For 7 sheets that contain chlorine, in-plane Young's modulus and minimum direct gap were calculated with r2SCAN, using VASP. The results are collected below.

```json
[
  {"crystal": "ZrHfP2Cl2", "in-plane Young's modulus (N/m)": 60.02, "minimum direct gap (eV)": 2.41},
  {"crystal": "AsTeCl", "in-plane Young's modulus (N/m)": 44.88, "minimum direct gap (eV)": 2.28},
  {"crystal": "CrCl3", "in-plane Young's modulus (N/m)": 39.18, "minimum direct gap (eV)": 2.70},
  {"crystal": "YTeCl", "in-plane Young's modulus (N/m)": 35.02, "minimum direct gap (eV)": 2.66},
  {"crystal": "SbTeCl", "in-plane Young's modulus (N/m)": 33.16, "minimum direct gap (eV)": 2.21},
  {"crystal": "BiTeCl", "in-plane Young's modulus (N/m)": 30.61, "minimum direct gap (eV)": 2.19},
  {"crystal": "FeCl3", "in-plane Young's modulus (N/m)": 28.30, "minimum direct gap (eV)": 1.48}
]
```

The largest minimum direct gap belongs to CrCl3 with 2.70 eV, the smallest minimum direct gap to FeCl3 with 1.48 eV. Most crystals with a higher in-plane Young's modulus also have a larger minimum direct gap, with some exceptions.

Compare ZrHfP2Cl2 and CrCl3. With 60.02 N/m, the in-plane Young's modulus of ZrHfP2Cl2 is higher than the 39.18 N/m of CrCl3, yet its minimum direct gap, 2.41 eV, is smaller than 2.70 eV. A further case is AsTeCl against YTeCl. Although AsTeCl has the higher in-plane Young's modulus (44.88 N/m versus 35.02 N/m), its minimum direct gap is smaller, at 2.28 eV compared with 2.66 eV for YTeCl.